Consider the following 9 crystals that contain arsenic. Their estimated Vickers hardness and c-axis phonon-limited electron mobility at 300 K were calculated using Quantum ESPRESSO 7.5 at the PBEsol level, and the results are given in the table. The mobility also draws on other calculations: HSE06 bands from VASP, and GGA electron–phonon couplings from Quantum ESPRESSO.

| crystal | estimated Vickers hardness (GPa) | c-axis phonon-limited electron mobility at 300 K (cm²/(V s)) |
|---|---|---|
| AlInAs2 (P-4m2) | 4.9 | 2608.66 |
| AlInAsP (P3m1) | 5.2 | 698.39 |
| AlAs (wurtzite) | 5.8 | 267.93 |
| GaAlAs2 (P-4m2) | 6.2 | 1443.56 |
| Al2AsP (P-4m2) | 6.5 | 842.75 |
| Al3AsP2 (P3m1) | 6.6 | 488.97 |
| B3SbAs2 (P3m1) | 16.4 | 816.68 |
| BAs (wurtzite) | 19.6 | 178.45 |
| B3AsN2 (I-4m2) | 33.8 | 169.71 |

The highest estimated Vickers hardness in the table belongs to B3AsN2, at 33.8 GPa, and the lowest to AlInAs2, at 4.9 GPa. The c-axis phonon-limited electron mobility at 300 K and the estimated Vickers hardness broadly move in opposite directions: the crystals with a higher c-axis phonon-limited electron mobility at 300 K are, for the most part, those with a lower estimated Vickers hardness. Compare B3SbAs2 with AlAs. The c-axis phonon-limited electron mobility at 300 K of B3SbAs2 is higher (816.68 cm²/(V s) against 267.93 cm²/(V s)), while its estimated Vickers hardness is higher (16.4 GPa against 5.8 GPa). A further case runs against the trend. For GaAlAs2 the c-axis phonon-limited electron mobility at 300 K is 1443.56 cm²/(V s) and for AlInAsP it is 698.39 cm²/(V s), so GaAlAs2 has the higher c-axis phonon-limited electron mobility at 300 K. Even so, the estimated Vickers hardness of GaAlAs2, 6.2 GPa, is higher than the 5.2 GPa of AlInAsP. Taking the 3 crystals that contain boron on their own, we find a mean estimated Vickers hardness of 23.3 GPa. For the remainder the mean is 5.9 GPa.